We consider 18 germanium-doped crystals that contain arsenic. Their change in volume per atom and distance to the site's neighbours, given in the table, are results of MACE-MPA-0 calculations carried out in MACE.

| crystal | crystal structure | defect | change in volume (%) | mean distance to neighbours (Å) |
|---|---|---|---|---|
| Al2In2AsN3 | Pm | Ge-doped, cell of 32 atoms | −0.06 | 2.495 |
| Al5GaAs6 | Cm | Ge-doped, cell of 36 atoms | 0.49 | 2.493 |
| AlInAsP | R3m | Ge-doped, +3% biaxial strain in the (0001) plane, cell of 28 atoms | 0.68 | 2.593 |
| Ga2In2AsP3 | R3m | Ge-doped, cell of 32 atoms | 0.63 | 2.499 |
| Cu2AuAsS4 | P-42m | Ge-doped, cell of 32 atoms | −0.48 | 2.302 |
| Nb6As5P | C2 | Ge-doped, cell of 36 atoms | 0.14 | 2.635 |
| Al4GaAs4P | R3m | Ge-doped, cell of 40 atoms | 0.28 | 2.462 |
| Na3AsSe3 | R3c | Ge-doped, cell of 28 atoms | 0.42 | 2.452 |
| Cu4SbAs | P4mm | Ge-doped, +2.25% biaxial strain in the (001) plane, cell of 24 atoms | −0.24 | 2.696 |
| AlGaIn2As4 | P-42m | Ge-doped, cell of 32 atoms | −1.21 | 2.537 |
| In4AsP3 | I-42m | Ge-doped, cell of 32 atoms | 0.71 | 2.615 |
| Al6GaAs2P5 | R3m | Ge-doped, cell of 42 atoms | 0.31 | 2.458 |
| B3SbAs2 | Imm2 | Ge-doped, cell of 30 atoms | 0.16 | 2.119 |
| In2AsP | R3m | Ge-doped, cell of 28 atoms | −0.63 | 2.549 |
| Al3In3As5P | P3m1 | Ge-doped, cell of 36 atoms | 0.40 | 2.568 |
| Al5As3P2 | I-4m2 | Ge-doped, cell of 30 atoms | −0.54 | 2.483 |
| Ga2SbAs | R3m | Ge-doped, cell of 28 atoms | 0.02 | 2.488 |
| Al3Ga2InAs6 | Cm | Ge-doped, cell of 24 atoms | −0.04 | 2.535 |

For these crystals, knowing the distance to the site's neighbours tells us little about the change in volume per atom. The largest distance to the site's neighbours in the table belongs to Ge-doped Cu4SbAs (2.696 Å), the smallest to Ge-doped B3SbAs2 (2.119 Å). For Ge-doped Al4GaAs4P and Ge-doped Al5As3P2, the distances to the site's neighbours are nearly equal (2.462 Å, 2.483 Å), whereas the changes in volume per atom, 0.28 % and −0.54 %, differ markedly.